For 15 crystals that contain caesium I have put together the band gaps below. None of these numbers are measured. They come from HSE06@PBE calculations run in GPAW. Before these calculations, the structures were relaxed with PBEsol, which is a different method from the one used for the values here. The mean atomic mass column did not need any calculation, since it comes straight from the chemical formula.

| crystal | structure | mean atomic mass (u) | band gap (eV) |
|---|---|---|---|
| CsRbIBr | I4/mmm | 106.3 | 4.57 |
| Cs2BaSnBr5Cl | Amm2 | 95.7 | 2.54 |
| Cs2Sr2Br3Cl3 | P-4m2 | 78.7 | 5.79 |
| CsNaCl2 | P4/mmm | 56.7 | 5.02 |
| CsPbF3 | R3c | 79.4 | 4.42 |
| CsYS2 | R-3m | 71.5 | 3.10 |
| Cs4PdPtC4 | P-3m1 | 88.1 | 2.38 |
| Cs2PdC2 | P-3m1 | 79.3 | 2.64 |
| CsKHfF6 | P3m1 | 51.6 | 9.51 |
| CsKGeF6 | P3m1 | 39.8 | 8.34 |
| CsYF4 | R-3m | 49.6 | 9.05 |
| Cs2AgBiIBr5 | I4mm | 110.9 | 1.83 |
| CsRb3Ba4I12 | Pm | 123.1 | 4.57 |
| CsCdBr3 | P6_3/mmc | 97.0 | 4.06 |
| Cs2ZnCl4 | P2_1/m | 67.6 | 6.07 |

The mean atomic mass and the band gap mostly move in opposite directions here, with a higher mean atomic mass usually meaning a smaller band gap. Compare CsRb3Ba4I12 with Cs4PdPtC4: the mean atomic mass is 123.1 u for CsRb3Ba4I12 and 88.1 u for Cs4PdPtC4, so CsRb3Ba4I12 has the higher mean atomic mass. Even so, its band gap of 4.57 eV is larger than the 2.38 eV of Cs4PdPtC4.

The same kind of exception shows up for CsRbIBr and Cs2PdC2. Going by mean atomic mass, CsRbIBr is ahead with 106.3 u to 79.3 u, and still its band gap of 4.57 eV is larger than the 2.64 eV we get for Cs2PdC2. The mean atomic mass is almost identical for Cs2Sr2Br3Cl3 and Cs2PdC2, at 78.7 u and 79.3 u. Their band gap is not: 5.79 eV for Cs2Sr2Br3Cl3 and 2.64 eV for Cs2PdC2.